### Crystals of four elements: calculated densities of states near the Fermi level

For this part of the work we calculated the densities of states near the Fermi level of 9 crystals of four elements, using LDA as implemented in GPAW, and the results are collected in the table below. Before these calculations, the crystal structures had been relaxed with rev-vdW-DF2. We list the mean atomic mass only for reference, since it follows from the chemical formula and not from the calculations.

| crystal | structure | mean atomic mass (u) | DOS within 0.2 eV of the Fermi level (states/eV per atom) |
|---|---|---|---|
| TaNbTe3Se | P3m1 | 123 | 1.01 |
| TiWTe2Se2 | P-6m2 | 107 | 0.45 |
| Zn3CrTl2Se4 | P-4m2 | 97 | 0.44 |
| TiMoTe2Se2 | P3m1 | 93 | 0.41 |
| SnPbSbH | Amm2 | 112 | 0.40 |
| HfSi3SnC3 | P3m1 | 52 | 0.34 |
| Si2Ge2SnC | P3m1 | 55 | 0.27 |
| Si3Ge2SnC2 | P3m1 | 47 | 0.19 |
| Al2B2AsN3 | P3m1 | 24 | 0.08 |

Among these crystals, TaNbTe3Se has the highest density of states near the Fermi level, at 1.01 states/eV per atom, while Al2B2AsN3 has the lowest, at 0.08 states/eV per atom. In most cases, the crystals whose mean atomic mass is higher are also those whose density of states near the Fermi level is higher.

The comparison between SnPbSbH and Zn3CrTl2Se4 runs the other way. Although the mean atomic mass of SnPbSbH is higher, at 112 u against 97 u, its density of states near the Fermi level is lower, at 0.40 states/eV per atom against 0.44 states/eV per atom. On average, the density of states near the Fermi level is 0.62 states/eV per atom among the 3 crystals that contain tellurium, compared with 0.29 states/eV per atom among the rest of the table.